The electron affinity, band gap and ionisation energy in this table rest on calculations with PBE0@PBE in GPAW and cover 7 single layers. The crystal structures come from an earlier relaxation with a different method, r2SCAN+D3(BJ).

| crystal | electron affinity (eV) | band gap (eV) | ionisation energy (eV) |
|---|---|---|---|
| AgNO2 | 4.42 | 3.3 | 7.7 |
| ZrIN | 3.60 | 3.3 | 6.8 |
| WMoS4 | 3.44 | 3.0 | 6.4 |
| W3MoS8 | 3.32 | 3.1 | 6.4 |
| InSe | 3.11 | 3.0 | 6.1 |
| GaSe | 3.04 | 3.6 | 6.6 |
| AlSe | 2.86 | 3.0 | 5.9 |

Crystals with a higher ionisation energy tend to have a larger band gap as well, though not in every case. AgNO2 runs against this trend. Its ionisation energy is higher than that of GaSe (7.7 eV against 6.6 eV), yet its band gap is smaller (3.3 eV against 3.6 eV). AgNO2 shows the highest ionisation energy in the table, at 7.7 eV, while AlSe shows the lowest ionisation energy, at 5.9 eV.